## Crystals of space group C222: formation energy and maximum zone-centre phonon frequency without LO shift

Calculations with PET-OMat-S in UPET gave formation energy and maximum zone-centre phonon frequency without LO shift for 9 crystals of space group C222. The results are listed below. The mean atomic mass follows directly from the formula. It was not calculated.

```
crystal      formation energy (eV/atom)  mean atomic mass (u)  max. phonon at Γ, no LO shift (cm⁻¹)
Ti2PdSi3                         -0.503                    48                                   391
Cr2MoPb6                          0.628                   160                                   126
V2Zn5Al                           0.068                    57                                   281
NbMo2Si6                         -0.479                    50                                   415
TaVSi4                           -0.459                    57                                   435
Si2Ge3Sn                          0.066                    65                                   372
TiNbSi3Ge                        -0.494                    50                                   391
CdNiGe8                           0.148                    75                                   208
Ta2NbSi2Ge4                      -0.326                    89                                   363
```

TaVSi4 has the highest maximum zone-centre phonon frequency without LO shift in the table, 435 cm⁻¹. The lowest maximum zone-centre phonon frequency without LO shift belongs to Cr2MoPb6, with 126 cm⁻¹. Crystals with a higher maximum zone-centre phonon frequency without LO shift mostly have a lower formation energy. Compare TaVSi4 and Ti2PdSi3. For TaVSi4, the maximum zone-centre phonon frequency without LO shift is 435 cm⁻¹, for Ti2PdSi3 it is 391 cm⁻¹. So the maximum zone-centre phonon frequency without LO shift of TaVSi4 is higher. But the formation energy of TaVSi4, -0.459 eV/atom, is higher than that of Ti2PdSi3, -0.503 eV/atom. Of the crystals in the table, 6 contain silicon. Mean maximum zone-centre phonon frequency without LO shift of this group: 394 cm⁻¹. Mean maximum zone-centre phonon frequency without LO shift of the others: 205 cm⁻¹.